### Density of states near the Fermi level, maximum atomic spin moment and mean nearest-neighbour distance of crystals of space group P-3m1

r2SCAN calculations in VASP 6.6.1 gave the density of states near the Fermi level, maximum atomic spin moment and mean nearest-neighbour distance listed here for 12 crystals of space group P-3m1. No calculation is needed for the mean atomic mass: the formula gives it.

| crystal | DOS within 0.2 eV of the Fermi level (states/eV per atom) | max. spin moment of an atom (μB) | mean atomic mass (u) | mean nearest-neighbour distance (Å) |
|---|---|---|---|---|
| MnCdTe2 | 0.07 | 4.409 | 106 | 2.9671 |
| Cr3NiBi4 | 0.43 | 3.703 | 131 | 2.8070 |
| Cr3NiSb4 | 0.33 | 3.534 | 88 | 2.7102 |
| Rb2ZnCoCl6 | 0.54 | 2.588 | 51 | 2.6523 |
| Rb2ZnCuCl6 | 0.44 | 0.551 | 51 | 2.6501 |
| CoRh | 1.04 | 2.048 | 81 | 2.5388 |
| Cr3NiAs4 | 0.36 | 3.358 | 64 | 2.5211 |
| FeCoNi2 | 0.91 | 2.853 | 58 | 2.4762 |
| Fe3Co2Pd | 0.98 | 3.116 | 65 | 2.4520 |
| Ta2CrC3 | 0.24 | 2.413 | 75 | 2.1761 |
| Nb2CrCN2 | 0.27 | 2.833 | 46 | 2.1423 |
| K2IrF6 | 0.79 | 0.711 | 43 | 2.1356 |

- The largest maximum atomic spin moment belongs to MnCdTe2 (4.409 μB), the smallest to Rb2ZnCuCl6 (0.551 μB).
- Broadly, maximum atomic spin moment and mean atomic mass rise together, so a larger maximum atomic spin moment usually means a higher mean atomic mass.
- The trend fails for FeCoNi2 against CoRh. With the larger maximum atomic spin moment (2.853 μB against 2.048 μB), FeCoNi2 has the lower mean atomic mass (58 u against 81 u).
- Down one group (Cr3NiAs4 3.358 μB, Cr3NiSb4 3.534 μB, Cr3NiBi4 3.703 μB), the maximum atomic spin moment increases at every step.
- Mean maximum atomic spin moment: 3.362 μB for the 4 crystals that contain nickel, 2.334 μB for the rest.